Density, band gap and bulk modulus in a set of crystals of space group Imm2

Here I report calculated density, band gap and bulk modulus for 10 crystals of space group Imm2. All values come from LDA calculations carried out in GPAW.

| crystal | density (g/cm³) | band gap (eV) | bulk modulus (GPa) |
|---|---|---|---|
| GaIn2As3 | 5.69 | 0.0 | 65.46 |
| TaNbAs2 | 10.50 | 0.0 | 192.97 |
| MgZn2Se3 | 4.77 | 1.6 | 63.95 |
| Nb2AsP | 7.56 | 0.0 | 198.64 |
| ZnHg4Te5 | 7.86 | 0.0 | 48.93 |
| In3Sb2P | 5.69 | 0.0 | 53.55 |
| TaNbP2 | 9.15 | 0.0 | 219.63 |
| AlNiCu | 7.27 | 0.0 | 181.62 |
| BaSrLi2P2 | 3.68 | 1.0 | 48.60 |
| AlCuPt | 12.10 | 0.0 | 200.22 |

I find the highest density for AlCuPt and the lowest for BaSrLi2P2, at 12.10 g/cm³ and 3.68 g/cm³ respectively. Crystals with a higher bulk modulus tend to have a higher density as well. Compare GaIn2As3 and ZnHg4Te5. The bulk modulus of GaIn2As3 is higher (65.46 GPa against 48.93 GPa), but its density is lower (5.69 g/cm³ against 7.86 g/cm³), contrary to the tendency. The 3 crystals that contain niobium have a mean density of 9.07 g/cm³, against 6.72 g/cm³ for the rest. I find a similar bulk modulus for Nb2AsP and AlCuPt, 198.64 GPa against 200.22 GPa, while the density separates them clearly, 7.56 g/cm³ against 12.10 g/cm³. I note that LDA typically underestimates band gaps relative to measurement. With LDA, calculated volumes generally come out slightly below measurement, which makes the densities slightly too high.